The table lists the mean nearest-neighbour distance, ionisation energy and electron affinity of 12 films with (100) faces, calculated with r2SCAN in the unnamed code.

\begin{tabular}{lrrrrr}
\hline
crystal & crystal structure & film & mean nearest-neighbour distance (Å) & ionisation energy (eV) & electron affinity (eV) \\
\hline
KAgSb2S4(100) & C2 & 13.6 Å & 2.538 & 5.041 & 3.27 \\
PdSe2(100) & Pa-3 & 6.3 Å & 2.468 & 5.291 & 5.21 \\
AlGa2As3(100) & Imm2 & 6.0 Å & 2.438 & 5.395 & 4.82 \\
Ag2SnSeS2(100) & Cmc2\_1 & 12.2 Å & 2.435 & 5.588 & 4.38 \\
AlGa4P5(100) & Imm2 & 7.8 Å & 2.331 & 5.696 & 4.11 \\
AlAgHg2S4(100) & I-42m & 8.6 Å & 2.318 & 6.490 & 4.70 \\
Ag3AsS4(100) & Pmn2\_1 & 3.9 Å & 2.250 & 5.680 & 3.84 \\
Sc3In2N5(100) & C2/m & 18.4 Å & 2.196 & 5.179 & 5.16 \\
Zr5Ti5Se2O18(100) & – & 10 Å, Se at the surface & 1.968 & 7.227 & 4.75 \\
TiO2(100) & P2\_1/c & 9.4 Å & 1.864 & 7.906 & 5.20 \\
GaCuO2(100) & Pna2\_1 & 10.7 Å & 1.847 & 5.094 & 4.59 \\
CaPdBN(100) & P4/nmm & 9.3 Å & 1.827 & 3.087 & 2.98 \\
\hline
\end{tabular}

In this set, the mean nearest-neighbour distance is no guide to the electron affinity. Similar mean nearest-neighbour distance, different electron affinity: GaCuO2(100) with 1.847 Å and 4.59 eV, CaPdBN(100) with 1.827 Å and 2.98 eV. Of all entries, KAgSb2S4(100) shows the largest mean nearest-neighbour distance (2.538 Å) and CaPdBN(100) the smallest mean nearest-neighbour distance (1.827 Å).